# Calculation of surface energy, ionisation energy, band gap and electron affinity for films that contain selenium

Calculated values of the surface energy, ionisation energy, band gap and electron affinity are reported here for 9 films that contain selenium. All calculations were carried out in SIESTA at the PBE level.

```
crystal           crystal structure    film  surface energy (J/m²)  ionisation energy (eV)  band gap (eV)  electron affinity (eV)
BeSe(11-20)                wurtzite  11.0 Å                  0.593                    6.16            3.4                    2.79
MgZnSe2(11-20)                 P3m1   6.2 Å                  0.423                    5.89            2.7                    3.15
Bi2SeO2(101)                 I4/mmm  11.2 Å                  0.476                    4.51            1.3                    3.22
AlAgSe2(110)                  I-42d   4.3 Å                  0.316                    6.01            2.7                    3.28
GaCuSe2(110)                  I-42d   4.0 Å                  0.316                    5.48            1.9                    3.59
GeSe2(100)                     Fdd2  12.7 Å                  0.272                    5.22            1.2                    4.07
LaSeBr(010)                    Pnma   9.0 Å                  0.236                    6.21            2.1                    4.16
BiSb3Te4Se2(010)                 Cm   6.3 Å                  0.329                    4.41            0.2                    4.24
ZnSe2(110)                     Pa-3   9.0 Å                  0.353                    5.22            0.9                    4.28
```

For BeSe(11-20) a band gap of 3.4 eV was obtained, the largest in the set, and for BiSb3Te4Se2(010) one of 0.2 eV, the smallest. Where the band gap is larger, the ionisation energy is mostly higher too. One exception is given by MgZnSe2(11-20), whose band gap (2.7 eV) is larger than that of LaSeBr(010) (2.1 eV) while its ionisation energy (5.89 eV) is lower than that of LaSeBr(010) (6.21 eV).